For 7 crystals of space group C2/m I calculated the densities of states near the Fermi level with PBE, using CP2K. The results are in the table below. The mean atomic mass is not a calculated result. It follows from the formula.

```
crystal    mean atomic mass (u)  DOS within 0.2 eV of the Fermi level (states/eV per atom)
Fe2PdPt                     103                                                       0.90
Ge3Pb                       106                                                       0.15
AlBAs2                       47                                                       0.11
Ti2Nb5                       80                                                       1.55
Ni2WMo2                      99                                                       0.68
KSrFe4As4                    65                                                       0.88
Ni3Ag2Sn2                    90                                                       0.65
```

Of all entries, Ti2Nb5 has the highest density of states near the Fermi level, at 1.55 states/eV per atom, and AlBAs2 has the lowest, at 0.11 states/eV per atom. In this set, density of states near the Fermi level and mean atomic mass do not seem to be related in any clear way.